This table records the calculated density and band gap for 9 crystals that contain lead. All calculations were done with r2SCAN in the unnamed plane-wave code. It should be kept in mind that calculations of this kind do not establish that every crystal here can be made. Some are known only on paper.

```
crystal      structure  density (g/cm³)  band gap (eV)
ZrSnPb2O6        Fm-3m              8.6            3.0
ZnPb2Te2Se      I4/mmm              7.2            0.2
ZnHgPbTe3         Imm2              6.5            0.7
SrHf2PbO6        I-42m              9.0            4.0
La2Al3Pb          Pmm2              5.9            0.0
SnPb3O6            R-3              9.6            1.1
Ag2SiPb       P6_3/mmc              8.3            0.0
LiSiPb        P6_3/mmc              6.3            0.0
Ca4Mg3Ge4Pb      P-43m              3.8            0.0
```

Among the crystals in the table, 3 contain oxygen. Their mean band gap came to 2.7 eV, while the remaining crystals averaged 0.1 eV. The band gap and the density mostly rose together: crystals with a larger band gap generally showed a higher density. Comparing ZnHgPbTe3 with Ag2SiPb went against the tendency: the band gap of ZnHgPbTe3 was larger (0.7 eV against 0.0 eV), yet its density was lower (6.5 g/cm³ against 8.3 g/cm³).